For 6 sheets that contain oxygen I computed ionisation energy and band gap at the HSE06 level in VASP 6.6.1. The table gives the values. All structures used here had first been relaxed with PBEsol.

| crystal | ionisation energy (eV) | band gap (eV) |
|---|---|---|
| Cs2O | 2.5 | 1.39 |
| Tl2O | 5.2 | 1.40 |
| GeSnO2 | 6.1 | 3.42 |
| PbTiO3 | 5.5 | 4.11 |
| ZrHfO4 | 9.0 | 6.22 |
| HfO2 | 9.1 | 6.55 |

The largest value of band gap in this set, 6.55 eV, is that of HfO2. The smallest, 1.39 eV, is that of Cs2O. Crystals with a higher ionisation energy mostly have a larger band gap as well. GeSnO2 and PbTiO3 are an exception. GeSnO2 has the higher ionisation energy (6.1 eV against 5.5 eV). Yet its band gap is smaller, at 3.42 eV against 4.11 eV.